Below are the calculated band gaps of 6 crystals of space group R-3. The calculations used vdW-DF-cx as implemented in VASP 6.6.1. The calculations start from structures that had previously been relaxed with PBE. The mean atomic mass is not a result of the calculations, but follows directly from the chemical formula.

| crystal | mean atomic mass (u) | band gap (eV) |
|---|---|---|
| MgTiO3 | 24 | 3.55 |
| TiZnO3 | 32 | 2.98 |
| Li2TaNbO6 | 38 | 2.72 |
| Na2TaNbO6 | 42 | 2.21 |
| TaNbAg2O6 | 59 | 1.47 |
| Ga7CCl12 | 46 | 0.00 |

The largest band gap in the table belongs to MgTiO3 (3.55 eV), the smallest to Ga7CCl12 (0.00 eV). As a rule, though not without exceptions, the mean atomic mass is lower for crystals whose band gap is larger. A departure from this pattern is seen for TaNbAg2O6 and Ga7CCl12. Their band gaps are 1.47 eV and 0.00 eV, so TaNbAg2O6 has the larger band gap, but the mean atomic masses are 59 u and 46 u, so the mean atomic mass of TaNbAg2O6 is higher.